Calculated phonon-limited electron mobility at 300 K, density and phonon-limited hole mobility at 300 K for crystals with the half-Heusler structure that contain arsenic

For 6 crystals with the half-Heusler structure that contain arsenic, we calculated the phonon-limited electron mobility at 300 K, density and phonon-limited hole mobility at 300 K with r2SCAN, using VASP 6.6.1, and collect the results here. Mobilities combine HSE06 bands (VASP) with GGA electron–phonon couplings (Quantum ESPRESSO).

```
crystal	electron mobility at 300 K (cm²/(V s))	density (g/cm³)	hole mobility at 300 K (cm²/(V s))
HfRhAs	416	10.76	227.82
ZrRhAs	137	7.97	227.46
NbRuAs	544	8.54	140.50
ScPdAs	70	6.61	943.41
ZrIrAs	1747	10.35	330.78
LiMgAs	233	3.02	70.03
```

As the phonon-limited electron mobility at 300 K rises, the density mostly rises too, though not in every case. Despite a phonon-limited electron mobility at 300 K of 544 cm²/(V s), higher than the 416 cm²/(V s) of HfRhAs, NbRuAs has a density of 8.54 g/cm³, which is lower than the 10.76 g/cm³ of HfRhAs. The highest density in the table belongs to HfRhAs (10.76 g/cm³), the lowest to LiMgAs (3.02 g/cm³).